Comparing mean nearest-neighbour distance and density among crystals of space group Pmc2_1

The table summarizes MACE-MPA-0 results from MACE for the mean nearest-neighbour distance and density of 12 crystals of space group Pmc2_1. Unlike the other columns, the mean atomic mass comes from the formula alone rather than from the calculations.

| crystal | mean nearest-neighbour distance (Å) | density (g/cm³) | mean atomic mass (u) |
|---|---|---|---|
| La2Te2BrCl | 3.1393 | 6.1 | 108.1 |
| CoPtSiGe | 2.3289 | 10.4 | 88.7 |
| NiPtSi2 | 2.3350 | 9.4 | 77.5 |
| Ru2AsP | 2.3298 | 8.7 | 77.0 |
| NiIrSi2 | 2.3333 | 9.6 | 76.8 |
| VCrAs2 | 2.4291 | 6.9 | 63.2 |
| MgZnSe2 | 2.5193 | 4.0 | 61.9 |
| BaSc2HfO6 | 2.1505 | 6.4 | 50.2 |
| ZnCuS2 | 2.2972 | 4.2 | 48.3 |
| ScNbB2 | 2.1293 | 5.4 | 39.9 |
| FeNiB2 | 1.9469 | 7.2 | 34.0 |
| AlCoNO | 1.8688 | 4.2 | 29.0 |

Of all entries, La2Te2BrCl shows the largest mean nearest-neighbour distance, 3.1393 Å, and AlCoNO the smallest, 1.8688 Å. Broadly, crystals with a higher mean atomic mass also tend to have a larger mean nearest-neighbour distance. Not every crystal follows this pattern. Compare CoPtSiGe and MgZnSe2, whose mean atomic mass values are 88.7 u and 61.9 u, respectively. Although the mean atomic mass of CoPtSiGe is higher, its mean nearest-neighbour distance (2.3289 Å) is smaller than that of MgZnSe2 (2.5193 Å).

It is worth keeping in mind that such calculations say nothing about whether every one of these crystals can be made. Some are known only on paper.